**Minimum direct gaps across crystals of three elements**

This table covers 13 crystals of three elements. Their minimum direct gaps were calculated in VASP at the TPSS level. Before these calculations, the crystal structures were relaxed with PBEsol. No calculation is needed for the mean atomic mass, which the formula fixes.

```
crystal	structure	minimum direct gap (eV)	mean atomic mass (u)
AlHO2	Pmn2_1	6.2	15.0
Si5GeN8	I-4	4.0	23.2
LaP3O8	Cm	4.5	30.0
AlGa3O6	R3	3.6	33.2
ZrGeO4	P-4m2	1.3	38.0
Sc2InN3	I4/mmm	0.6	41.1
LiTaO3	R3c	3.9	47.2
ScTaO4	Pc	3.2	48.3
GeSnN2	R3m	1.5	54.8
InAg7O4	P2/m	0.9	77.8
CdPbSe2	R-3m	0.8	119.4
Pb2TeS	R-3m	0.6	143.5
Pb4Te3Se	R3m	1.0	161.3
```

Crystals with a larger minimum direct gap tend to have a lower mean atomic mass. Compare Pb4Te3Se and Sc2InN3: Pb4Te3Se has the larger minimum direct gap, 1.0 eV against 0.6 eV, yet its mean atomic mass of 161.3 u is higher than the 41.1 u found for Sc2InN3. Averaged over the 3 entries that contain lead, the minimum direct gap is 0.8 eV. For the rest it is 3.0 eV.